**Work function, mean nearest-neighbour distance and density of states near the Fermi level for a set of films with (311) faces**

This table holds calculated values of the work function, mean nearest-neighbour distance and density of states near the Fermi level for 10 films with (311) faces, obtained with PBEsol in the unnamed code.

```
crystal          crystal structure                     film  work function (eV)  mean nearest-neighbour distance (Å)  DOS within 0.2 eV of the Fermi level (states/eV per atom)
Ag(311)                        fcc                    9.8 Å                4.29                               2.8035                                                      0.281
Ni9Si16Sn2(311)                  –  15 Å, Sn at the surface                4.38                               2.2935                                                      0.197
AlAg3(311)                       –  10 Å, Al at the surface                4.41                               2.6569                                                      0.361
Ni9Si16Ge2(311)                  –  15 Å, Ge at the surface                4.72                               2.2906                                                      0.199
Al2Ni9Si16(311)                  –  15 Å, Al at the surface                4.77                               2.2855                                                      0.326
Ag3Pd(311)                       –  10 Å, Pd at the surface                4.91                               2.7370                                                      0.382
NiSi2(311)                fluorite                   14.6 Å                4.94                               2.2919                                                      0.208
Pd(311)                        fcc                    5.8 Å                5.06                               2.6666                                                      2.127
Ir(311)                        fcc                    6.9 Å                5.34                               2.5928                                                      1.271
Ag3Pt(311)                       –  10 Å, Pt at the surface                5.51                               2.7229                                                      0.466
```

Where the density of states near the Fermi level is higher, the work function is mostly larger too. AlAg3(311) and NiSi2(311) go against this tendency: AlAg3(311) has the higher density of states near the Fermi level (0.361 states/eV per atom against 0.208 states/eV per atom), yet its work function is smaller (4.41 eV against 4.94 eV).

Another exception appears with Ag(311) and Ni9Si16Ge2(311). The density of states near the Fermi level of Ag(311) is higher, 0.281 states/eV per atom compared with 0.199 states/eV per atom for Ni9Si16Ge2(311), but its work function (4.29 eV) is smaller than that of Ni9Si16Ge2(311) (4.72 eV). The work function is largest for Ag3Pt(311), at 5.51 eV, and smallest for Ag(311), at 4.29 eV.